Maximum zone-centre phonon frequencies without LO shift computed for a set of crystals that contain indium

For 12 crystals that contain indium, the maximum zone-centre phonon frequencies without LO shift were calculated with PBEsol in the unnamed code and are given in the table. The mean atomic mass is fixed by the formula of each crystal.

| crystal | mean atomic mass (u) | max. phonon at Γ, no LO shift (cm⁻¹) |
|---|---|---|
| InCuAu2Sn2 (Immm) | 135.0 | 166.68 |
| InSiPb (P6_3/mmc) | 116.7 | 151.78 |
| InCuSn (half-Heusler) | 99.0 | 148.39 |
| Nb8In (I4/mmm) | 95.3 | 230.76 |
| In2Pb3O6 (I4/mmm) | 86.1 | 581.34 |
| NaIn2TlC2 (P-6m2) | 80.2 | 513.86 |
| GaIn2As2P (Cm) | 80.0 | 340.46 |
| AlGa2InSe6 (R3) | 75.5 | 279.41 |
| InN (Pa-3) | 64.4 | 548.20 |
| Ga2InP3 (C222) | 57.9 | 367.84 |
| In2O3 (C2/m) | 55.5 | 624.46 |
| Li2LuInO4 (I-4m2) | 46.0 | 522.50 |

Of all entries, In2O3 has the highest maximum zone-centre phonon frequency without LO shift (624.46 cm⁻¹) and InCuSn the lowest maximum zone-centre phonon frequency without LO shift (148.39 cm⁻¹). A higher mean atomic mass mostly goes with a lower maximum zone-centre phonon frequency without LO shift in this table. In2Pb3O6 has a higher mean atomic mass than Ga2InP3, 86.1 u against 57.9 u. Its maximum zone-centre phonon frequency without LO shift is nevertheless higher, 581.34 cm⁻¹ against 367.84 cm⁻¹.